Table: maximum shift of a host atom, defect formation energy and outward shift of the neighbours for aluminium vacancies in crystals that contain nitrogen

I calculated the maximum shift of a host atom, defect formation energy and outward shift of the neighbours of 8 aluminium vacancies in crystals that contain nitrogen with PBE in VASP. The results are in the table.

```
crystal     crystal structure                                                                               defect  max. shift of a host atom (Å)  defect formation energy (eV)  mean outward shift of neighbours (Å)
Zr2AlN               P6_3/mmc                                                         Al vacancy, cell of 31 atoms                           0.07                          2.97                                 -0.01
Al3GaB2N6                  Cm                                           Al vacancy (site 2 of 3), cell of 35 atoms                           0.22                          7.48                                  0.09
Al5GaN6                    R3                                           Al vacancy (site 3 of 3), cell of 47 atoms                           0.23                          9.07                                  0.20
Al3Ga2InN6                 Cm                                           Al vacancy (site 1 of 3), cell of 35 atoms                           0.29                          9.03                                  0.24
Al2InN3                    Cm                                           Al vacancy (site 2 of 4), cell of 35 atoms                           0.31                          8.86                                  0.27
YAlIn2N4                 P3m1               Al vacancy, +1.5% biaxial strain in the (0001) plane, cell of 31 atoms                           0.43                          6.88                                  0.19
AlGaInN3                 P3m1                                           Al vacancy (site 2 of 2), cell of 35 atoms                           0.48                          7.96                                  0.42
Al4PN3                     Pm  Al vacancy (site 3 of 4), +1.5% biaxial strain in the (001) plane, cell of 31 atoms                           0.65                          4.74                                  0.27
```

The Al vacancy in AlGaInN3 has the largest outward shift of the neighbours in the table (0.42 Å). The smallest outward shift of the neighbours belongs to the Al vacancy in Zr2AlN (-0.01 Å). In most cases, the crystal with the larger maximum shift of a host atom also has the larger outward shift of the neighbours. Compare the Al vacancy in YAlIn2N4 with the Al vacancy in Al3Ga2InN6: maximum shift of a host atom 0.43 Å against 0.29 Å, outward shift of the neighbours 0.19 Å against 0.24 Å. The maximum shift of a host atom of the Al vacancy in YAlIn2N4 is larger, and still its outward shift of the neighbours is smaller. Split the table by whether the crystals contain indium: the 4 that do average 0.28 Å in outward shift of the neighbours, the others 0.14 Å.

Defect energies are for neutral defects, with atoms exchanged with the pure elements.